## Density, mean nearest-neighbour distance and Poisson's ratio of crystals of the NiAs type

Let us work through a set of 6 crystals of the NiAs type. Their density, mean nearest-neighbour distance and Poisson's ratio were calculated with SevenNet at the SevenNet-l3i5 level and are listed below. Note the difference in kind here: the mean atomic mass comes from the formula alone, not from the calculations.

| crystal | mean atomic mass (u) | density (g/cm³) | mean nearest-neighbour distance (Å) | Poisson's ratio |
|---|---|---|---|---|
| ScN | 29 | 4.2 | 2.28 | 0.2567 |
| SiGe | 50 | 4.6 | 2.64 | 0.3964 |
| SiSn | 73 | 5.3 | 2.85 | 0.3856 |
| InP | 73 | 5.6 | 2.79 | 0.4051 |
| TaAs | 128 | 12.1 | 2.63 | 0.3052 |
| CuIr | 128 | 15.6 | 2.67 | 0.3603 |

In most rows, the mean atomic mass is higher when the density is higher. This is a tendency rather than a strict rule. Of all the crystals listed, CuIr has the highest density, 15.6 g/cm³, while ScN has the lowest, 4.2 g/cm³.